**Density of states near the Fermi level, density and volume per atom in crystals of two elements**

The density of states near the Fermi level, density and volume per atom of 15 crystals of two elements were calculated with MS2, using GPAW 26.7.0, and are collected in the table.

| crystal | DOS within 0.2 eV of the Fermi level (states/eV per atom) | density (g/cm³) | volume per atom (Å³) |
|---|---|---|---|
| Os3Si (Fm-3m) | 1.270 | 18.2 | 13.6 |
| HfIr (P4/mmm) | 0.719 | 18.2 | 16.9 |
| HfC (rock salt) | 0.131 | 12.8 | 12.4 |
| TiAu (CsCl type) | 0.747 | 11.9 | 17.1 |
| AuSn (NiAs type) | 0.325 | 11.7 | 22.3 |
| WSi2 (I4/mmm) | 0.083 | 9.9 | 13.4 |
| LiHg (CsCl type) | 0.290 | 9.9 | 17.4 |
| PdTe (NiAs type) | 0.499 | 9.3 | 20.9 |
| LiPb (CsCl type) | 0.327 | 8.3 | 21.5 |
| ZrO (rock salt) | 0.486 | 7.5 | 11.8 |
| NbS (NiAs type) | 0.645 | 6.7 | 15.5 |
| LaSb (rock salt) | 0.136 | 6.3 | 34.1 |
| Ni3S2 (R32) | 0.406 | 6.1 | 13.0 |
| Mg2Pb (antifluorite) | 0.095 | 5.3 | 26.6 |
| Al4Ni (C2/m) | 0.347 | 3.8 | 14.6 |

The smallest volume per atom in the table is that of ZrO (11.8 Å³), and the largest volume per atom is that of LaSb (34.1 Å³). In this set, volume per atom and density of states near the Fermi level do not appear to be related in any clear way. Os3Si (13.6 Å³) and WSi2 (13.4 Å³) are nearly matched in volume per atom. Their density of states near the Fermi level, by contrast, is 1.270 states/eV per atom and 0.083 states/eV per atom, respectively.